## Calculated maximum zone-centre phonon frequency without LO shift and density of crystals of four elements

This section turns to 9 crystals of four elements, whose maximum zone-centre phonon frequency without LO shift and density were computed with SevenNet-0+D3(BJ) as implemented in SevenNet and are listed in the table that follows. Calculations like these leave open whether all of the crystals can be produced, and a number of them have so far existed only on paper.

```
crystal             max. phonon at Γ, no LO shift (cm⁻¹)  density (g/cm³)
BaHf2PbO6 (Imm2)                                  800.49             9.15
Mg4TeSeS2 (P3m1)                                  369.08             2.98
Cd4Si3GeN8 (P1)                                   899.82             6.08
ScAl2GaN4 (P-42m)                                 717.92             4.01
Li2AlGaO4 (C222_1)                                789.44             3.32
ScTaPb2O6 (P4/mmm)                                755.91             9.03
TiSiCO6 (P2)                                     1208.34             2.51
La4GaAgO8 (C2/m)                                  611.36             6.93
LaNbGe2O6 (Amm2)                                  788.79             4.59
```

Of all the crystals listed, TiSiCO6 shows the highest maximum zone-centre phonon frequency without LO shift (1208.34 cm⁻¹), while the lowest maximum zone-centre phonon frequency without LO shift belongs to Mg4TeSeS2 (369.08 cm⁻¹). In this table, the maximum zone-centre phonon frequency without LO shift and the density do not appear to be related in any clear way. Although the maximum zone-centre phonon frequency without LO shift of BaHf2PbO6 (800.49 cm⁻¹) is almost identical to that of Li2AlGaO4 (789.44 cm⁻¹), the two differ markedly in density, with 9.15 g/cm³ against 3.32 g/cm³.